### Films that contain lanthanum: calculated band gap and ionisation energy

This entry collects band gap and ionisation energy for 10 films that contain lanthanum. The values come from WC calculations carried out in SIESTA 5.4.2. Structural relaxation was carried out separately, with PBEsol, before these values were calculated.

```
crystal,crystal structure,film,band gap (eV),ionisation energy (eV)
LaY2ScO6(010),–,"8 Å, Sc at the surface",3.0,4.7
La2SO2(11-20),P-3m1,8.0 Å,2.5,3.9
LaLuY2O6(010),–,"8 Å, Lu at the surface",2.9,4.5
LaYO3(010),–,"8 Å, La at the surface",3.4,4.1
LaTaN2O(110),Fmmm,8.4 Å,1.1,4.6
LaScO3(001),Pnma,11.3 Å,3.6,5.5
La2ScInO6(010),P2_1/c,8.8 Å,2.9,5.6
La2O3(0001),P-3m1,18.1 Å,3.9,5.4
BaLa2HfO6(001),P2_1/c,17.4 Å,3.4,3.8
Ba2LaNbO6(010),C2/m,9.1 Å,2.3,4.8
```

La2O3(0001) has the largest band gap in the table, at 3.9 eV, while LaTaN2O(110) has the smallest, at 1.1 eV. Within this set, the ionisation energy and the band gap vary largely independently of each other.